### Computed minimum direct gaps for selected crystals that contain oxygen

We calculated the minimum direct gaps for 12 crystals that contain oxygen with SCAN in VASP. The results are given in the table. All crystal structures had been relaxed beforehand with r2SCAN. The column for mean atomic mass did not come from the calculations. It was worked out from the formula.

| crystal | minimum direct gap (eV) | mean atomic mass (u) |
|---|---|---|
| MgZrO3 (R3c) | 5.293 | 33 |
| NaLaO2 (R-3m) | 4.897 | 48 |
| La2Zr2O7 (Fd-3m) | 4.489 | 52 |
| LaLuAl2O6 (P4/mmm) | 4.184 | 46 |
| Zr2HfO6 (I4/mmm) | 4.128 | 51 |
| Si2SnO6 (C222) | 3.900 | 30 |
| CaO2 (I4/mmm) | 3.713 | 24 |
| Lu2TaNbO8 (Immm) | 2.766 | 63 |
| LuScIn2O6 (I-42m) | 2.165 | 55 |
| LaHfNO2 (Pmma) | 1.716 | 73 |
| LaLu2YO6 (P4/mmm) | 1.502 | 67 |
| KHf2InO6 (P4/mmm) | 0.786 | 61 |

On the whole, the mean atomic mass was lower where the minimum direct gap was larger. For NaLaO2 compared with CaO2, the tendency was reversed. The minimum direct gap was 4.897 eV against 3.713 eV, while the mean atomic mass was 48 u against 24 u, so NaLaO2 had the larger minimum direct gap and still the higher mean atomic mass.

For the 3 entries that contain zirconium, the mean minimum direct gap came to 4.637 eV, whereas the other entries gave 2.848 eV. The minimum direct gap was largest for MgZrO3 and smallest for KHf2InO6, with values of 5.293 eV and 0.786 eV.